For 14 crystals of space group Pnma, the table gives the minimum direct gap and effective electron mass. These are calculated values, obtained with GLLB-SC in GPAW. The geometries used here come from an earlier relaxation with r2SCAN, not with the method that produced the tabulated values.

| crystal | minimum direct gap (eV) | electron mass (mₑ) |
|---|---|---|
| KClO3 | 8.738 | 3.23 |
| NaTaO3 | 4.647 | 1.73 |
| KTaO3 | 4.295 | 1.37 |
| LiTaO3 | 5.205 | 1.33 |
| Ga2Se3 | 2.360 | 1.05 |
| PbCl2 | 6.438 | 0.96 |
| K2ZrO3 | 7.582 | 0.59 |
| CuSbSe2 | 1.470 | 0.47 |
| SrSnO3 | 4.054 | 0.36 |
| BiSeI | 2.839 | 0.36 |
| ZnSnO3 | 3.147 | 0.23 |
| CdSnO3 | 2.634 | 0.22 |
| As2Se3 | 1.320 | 0.20 |
| In2Se3 | 1.888 | 0.18 |

Of all entries, KClO3 has the largest minimum direct gap (8.738 eV) and As2Se3 has the smallest minimum direct gap (1.320 eV). As a rough rule in this set, the larger the minimum direct gap, the larger the effective electron mass, with some pairs breaking the pattern.

Compare K2ZrO3 with KTaO3. The minimum direct gap is 7.582 eV for K2ZrO3 and 4.295 eV for KTaO3, so K2ZrO3 has the larger minimum direct gap. Even so, its effective electron mass is smaller: 0.59 mₑ against 1.37 mₑ. The same kind of exception appears for SrSnO3 and Ga2Se3. The minimum direct gap of SrSnO3 is larger (4.054 eV against 2.360 eV for Ga2Se3), and still its effective electron mass is smaller, with 0.36 mₑ compared with 1.05 mₑ. A mean minimum direct gap of 6.872 eV is found for the 3 crystals that contain potassium, against 3.273 eV for the remaining ones. The minimum direct gap declines steadily through LiTaO3 5.205 eV, NaTaO3 4.647 eV, KTaO3 4.295 eV, where only one element changes, each time to the next one down the same group.